**Mean nearest-neighbour distance and shear modulus of crystals that contain lead**

We report the mean nearest-neighbour distance and shear modulus of 10 crystals that contain lead, calculated at the PBEsol level with VASP 6.6.1.

| crystal | structure | mean nearest-neighbour distance (Å) | shear modulus (GPa) |
|---|---|---|---|
| La3PbTe4 | Pm-3m | 3.2123 | 21.9 |
| MgPbSe2 | R-3m | 2.8372 | 30.7 |
| Sn4PbSe5 | I4/mmm | 2.9674 | 31.0 |
| Pb4TeSe2S | I4/mmm | 3.0008 | 28.6 |
| Ba2HfPbO6 | P4/mmm | 2.2599 | 86.9 |
| SnPb3Te4 | Cmmm | 3.1860 | 28.3 |
| PbHCl | P4/nmm | 2.6028 | 22.2 |
| Nb4Co4Sn3Pb | P-43m | 2.5512 | 79.8 |
| RbPbBr3 | cubic perovskite | 3.1734 | 8.1 |
| LaPd2Pb | P4/mmm | 3.0351 | 20.0 |

Among these crystals, Ba2HfPbO6 has the highest shear modulus (86.9 GPa) and RbPbBr3 the lowest (8.1 GPa). Crystals with a higher shear modulus tend to have a smaller mean nearest-neighbour distance. For La3PbTe4 and RbPbBr3 the pattern is reversed: La3PbTe4 leads in shear modulus (21.9 GPa against 8.1 GPa), yet its mean nearest-neighbour distance is larger (3.2123 Å against 3.1734 Å).